Density of states near the Fermi level, density, volume per atom and maximum atomic spin moment for crystals that contain iron: calculated values

Listed below are 15 crystals that contain iron with their density of states near the Fermi level, density, volume per atom and maximum atomic spin moment. All values were calculated with PBE in VASP 6.6.1.

| crystal | structure | DOS within 0.2 eV of the Fermi level (states/eV per atom) | density (g/cm³) | volume per atom (Å³) | max. spin moment of an atom (μB) |
|---|---|---|---|---|---|
| AlFe2B2 | Cmmm | 0.4 | 5.81 | 9.2 | 1.4 |
| Fe2NiPdB2 | Fmm2 | 0.7 | 8.41 | 9.8 | 2.1 |
| Fe2Co3Pd3 | P-4m2 | 0.8 | 9.74 | 13.0 | 3.1 |
| Fe3CoNi2 | C2/m | 0.9 | 8.42 | 11.3 | 2.6 |
| AlFe2Mo | Heusler | 0.9 | 7.81 | 12.5 | 0.5 |
| ScFe5 | P6/mmm | 0.9 | 6.76 | 13.3 | 2.0 |
| MnFeNiPd | Pmmm | 1.0 | 8.72 | 13.1 | 3.5 |
| Fe3Co2Pd | P-3m1 | 1.1 | 8.74 | 12.4 | 2.8 |
| Fe2Ni3 | P-3m1 | 1.1 | 8.49 | 11.3 | 2.5 |
| FeCoNi2 | F-43m | 1.1 | 8.61 | 11.2 | 2.7 |
| YFeCu | Imma | 1.2 | 7.00 | 16.5 | 1.8 |
| FeCoPd | P3m1 | 1.2 | 9.39 | 13.0 | 2.8 |
| MnFeCo2 | Cmm2 | 1.3 | 8.39 | 11.3 | 2.6 |
| MnFeCo2 | I-4m2 | 1.4 | 8.93 | 10.6 | 1.7 |
| FeCo | WC type | 1.5 | 8.41 | 11.3 | 2.4 |

The maximum atomic spin moment is largest for MnFeNiPd (3.5 μB) and smallest for AlFe2Mo (0.5 μB). The density and the maximum atomic spin moment broadly rise together: the crystals with a higher density mostly have a larger maximum atomic spin moment.

An exception is seen with MnFeCo2 (I-4m2) and MnFeCo2 (Cmm2): MnFeCo2 (I-4m2) has the higher density (8.93 g/cm³ against 8.39 g/cm³), yet its maximum atomic spin moment (1.7 μB) is smaller than that of MnFeCo2 (Cmm2) (2.6 μB). Averaged over the 5 crystals that contain palladium, the maximum atomic spin moment comes to 2.9 μB. The other crystals give a mean of 2.0 μB. The densities here are likely slightly too low, since PBE usually gives volumes slightly larger than measured.